Band gap and lattice parameter a for a set of crystals with the fluorite structure

For 6 crystals with the fluorite structure, the table gives band gap and lattice parameter a. The values come from rev-vdW-DF2 calculations that I run in Quantum ESPRESSO. I include the mean atomic mass for comparison, but it comes straight from the formula, not from the calculations.

| crystal | band gap (eV) | a (Å) | mean atomic mass (u) |
|---|---|---|---|
| ZrS2 | 0.00 | 6.236 | 51.78 |
| ZrSe2 | 0.00 | 6.565 | 83.06 |
| HgCl2 | 0.00 | 6.632 | 90.50 |
| BeCl2 | 1.91 | 5.962 | 26.64 |
| SnCl2 | 2.63 | 6.911 | 63.20 |
| ZrO2 | 3.32 | 5.097 | 41.07 |

- Of all the crystals here, SnCl2 comes out with the largest lattice parameter a (6.911 Å), while ZrO2 has the smallest (5.097 Å).
- I see a tendency for the lattice parameter a to be larger in crystals whose mean atomic mass is higher.
- ZrSe2 and SnCl2 go against this: ZrSe2 has the higher mean atomic mass (83.06 u against 63.20 u), yet its lattice parameter a is smaller, 6.565 Å against 6.911 Å.
- With one element going down a group (ZrO2 5.097 Å, ZrS2 6.236 Å, ZrSe2 6.565 Å), the lattice parameter a rises step by step.